Change in volume per atom and distance to the site's neighbours computed for point defects in crystals that contain tin

For 9 point defects in crystals that contain tin, change in volume per atom and distance to the site's neighbours were computed at the PBEsol level with the unnamed plane-wave code, as listed below.

```
crystal      crystal structure                      defect  change in volume (%)  mean distance to neighbours (Å)
Si4Ge3Sn4C5                 Pm                       10% P                 4.164                           2.3426
LaNiAuSn2                 Cmme  Sb-doped, cell of 30 atoms                 0.038                           2.7245
Zr2AuIrSn2                 R3m  Ru-doped, cell of 24 atoms                -0.014                           2.7048
HfSn2                   P6_222                    11.1% Ti                -0.805                           3.0473
Nb3Sn                    Pm-3n  Cd-doped, cell of 32 atoms                -0.167                           2.9484
Ca3SnO                   Pm-3m  Si-doped, cell of 40 atoms                -0.903                           3.3293
AgSn2                 fluorite  Al-doped, cell of 24 atoms                -1.546                           2.7666
SiGe2SnO8                 Cmm2                    12.5% Ga                 0.543                           1.9745
SnTe                 rock salt                     6.25% S                -0.788                           3.0276
```

Si-doped Ca3SnO has the largest distance to the site's neighbours in the table, 3.3293 Å, and SiGe2SnO8 with 12.5% Ga the smallest, 1.9745 Å. Where the change in volume per atom is larger, the distance to the site's neighbours is usually smaller. The trend breaks for HfSn2 with 11.1% Ti and Al-doped AgSn2. Although the change in volume per atom of HfSn2 with 11.1% Ti is larger, at -0.805 % against -1.546 %, its distance to the site's neighbours of 3.0473 Å is larger than the 2.7666 Å of Al-doped AgSn2.